Here we summarize PBE calculations in VASP 6.6.1 of the volume per atom and density of states near the Fermi level for 9 crystals that contain tin. The column with the mean atomic mass needs no calculation, since it follows from the formula.

| crystal | mean atomic mass (u) | volume per atom (Å³) | DOS within 0.2 eV of the Fermi level (states/eV per atom) |
|---|---|---|---|
| MgCu2SnS4 (P-3m1) | 49.8 | 23.247 | 0.648 |
| Si2Sn (I4/mmm) | 58.3 | 19.727 | 0.475 |
| LiNi2Sn (Heusler) | 60.8 | 13.564 | 0.630 |
| WSnO4 (P4/mmm) | 61.1 | 10.826 | 0.651 |
| Mn6GaSn (P-6m2) | 64.8 | 13.021 | 1.198 |
| TaGe2Sn (P3m1) | 111.2 | 27.786 | 0.654 |
| Zn3GaPt3Sn (Amm2) | 121.2 | 16.226 | 0.311 |
| BaHfInSn2 (Cmmm) | 133.6 | 30.465 | 0.657 |
| SnBi (Cmce) | 163.8 | 30.238 | 0.556 |

In this table there is no clear relation between the mean atomic mass and the density of states near the Fermi level. The density of states near the Fermi level spans from 0.311 states/eV per atom for Zn3GaPt3Sn to 1.198 states/eV per atom for Mn6GaSn. These calculations do not settle whether each crystal can be made. A few of them have so far been described only on paper.